The surface energy and mean nearest-neighbour distance in this table came from PET-MAD-S 1.6 calculations run in UPET, one for each of the 9 films with (010) faces.

```
crystal          crystal structure    film  surface energy (J/m²)  mean nearest-neighbour distance (Å)
BaPb(010)                     Cmcm   6.5 Å                   0.28                               3.4284
AlGaInBSb4(010)                 Cm   6.4 Å                   0.47                               2.4767
NbVO5(010)                      Cm   5.5 Å                   0.55                               1.7312
Ca2SnO4(010)                  Pbam  14.5 Å                   1.46                               2.1322
TaNbVC3(010)                  Imm2   8.8 Å                   1.51                               2.0960
Cd5HgO6(010)                  C2/m   5.0 Å                   1.59                               2.2778
Ti2SiGe(010)                  C2/m   3.7 Å                   1.72                               2.6204
W3MoSi8(010)                  Immm   7.9 Å                   2.14                               2.5372
HfO2(010)                 P2_12_12  10.3 Å                   3.05                               2.0077
```

Of all the crystals, HfO2(010) had the highest surface energy, 3.05 J/m², and BaPb(010) had the lowest surface energy, 0.28 J/m². Between mean nearest-neighbour distance and surface energy we found no clear relation in this table.